**The volume per atom and density of crystals that contain germanium**

Here the calculated volume per atom and density are shown for 13 crystals that contain germanium. The values come from SevenNet-0 calculations carried out in SevenNet 0.13.0. The mean atomic mass is taken from the formula of each crystal and does not come from the calculations.

| crystal | structure | volume per atom (Å³) | density (g/cm³) | mean atomic mass (u) |
|---|---|---|---|---|
| TaGe | I-4m2 | 17.956 | 11.7 | 126.8 |
| Pt2Ir2Si3Ge | Pm | 15.586 | 12.4 | 116.4 |
| Cd2SiGeAs4 | I-4 | 25.693 | 5.1 | 78.2 |
| Ge3As4 | I-43d | 22.908 | 5.4 | 73.9 |
| LiLaZn4Ge4 | P4mm | 19.625 | 5.9 | 69.8 |
| LiScZn4Ge4 | P4mm | 18.329 | 5.5 | 60.4 |
| V6AlGe | Pm-3 | 13.737 | 6.1 | 50.7 |
| Si3Ge2Sn2C3 | R3m | 16.501 | 5.1 | 50.3 |
| GeSn3O8 | Pmmm | 11.903 | 6.5 | 46.4 |
| HfTi2GeO8 | Cm | 12.207 | 5.4 | 39.6 |
| Ti4Si7Ge | C2 | 14.456 | 4.4 | 38.4 |
| Sc2Ge2O7 | C2/m | 12.876 | 4.1 | 31.6 |
| Si3GeO8 | P3 | 16.680 | 2.4 | 23.7 |

Of the crystals in the table, Pt2Ir2Si3Ge has the highest density, at 12.4 g/cm³, and Si3GeO8 has the lowest, at 2.4 g/cm³. Across most of the table, the crystals with a higher mean atomic mass are also the ones with a higher density. GeSn3O8 and Cd2SiGeAs4 are one counterexample. The mean atomic mass of Cd2SiGeAs4 (78.2 u) is higher than that of GeSn3O8 (46.4 u), but the density of Cd2SiGeAs4 (5.1 g/cm³) is lower than that of GeSn3O8 (6.5 g/cm³). With a volume per atom of 25.693 Å³ against 11.903 Å³ for GeSn3O8, the atoms of Cd2SiGeAs4 take up more room. This is why Cd2SiGeAs4 is the less dense of the two even though its atoms are heavier, since density is the mean atomic mass divided by the volume per atom. Ge3As4 and V6AlGe also depart from the tendency: the mean atomic mass is higher for Ge3As4 (73.9 u) than for V6AlGe (50.7 u), whereas the density is lower for Ge3As4 (5.4 g/cm³) than for V6AlGe (6.1 g/cm³). Density depends on the mean atomic mass and the volume per atom, and for Ge3As4 the second of these decides the outcome. Each atom occupies 22.908 Å³, compared with 13.737 Å³ in V6AlGe, which makes Ge3As4 the less dense crystal despite its heavier atoms.